We compute the volume per atom, formation energy and density of 8 crystals of two elements with PBEsol, using GPAW 26.7.0, and collect the results in the table below. We derive the mean atomic mass from each formula, independently of the calculations.

```
crystal,volume per atom (Å³),formation energy (eV/atom),density (g/cm³),mean atomic mass (u)
Cu3Pb (P-6m2),17.142,0.38,9.635,99
Au2Pd (I4/mmm),16.482,-0.05,16.803,167
MnGa (P4/mmm),12.920,-0.13,8.011,62
Nb3Ge (Cu3Au type),16.625,-0.24,8.773,88
FeB2 (Pnma),7.097,-0.37,6.042,26
Ni2Si (Pnma),10.666,-0.61,7.550,48
Pt2Si (Pnma),14.504,-0.65,15.961,139
Pd2Si (Pnma),14.033,-0.74,9.503,80
```

A higher mean atomic mass mostly goes with a larger volume per atom in this set. One exception is Au2Pd: its mean atomic mass is higher than that of Cu3Pb (167 u against 99 u), yet its volume per atom is smaller (16.482 Å³ against 17.142 Å³). The volume per atom ranges from 7.097 Å³ for FeB2 to 17.142 Å³ for Cu3Pb.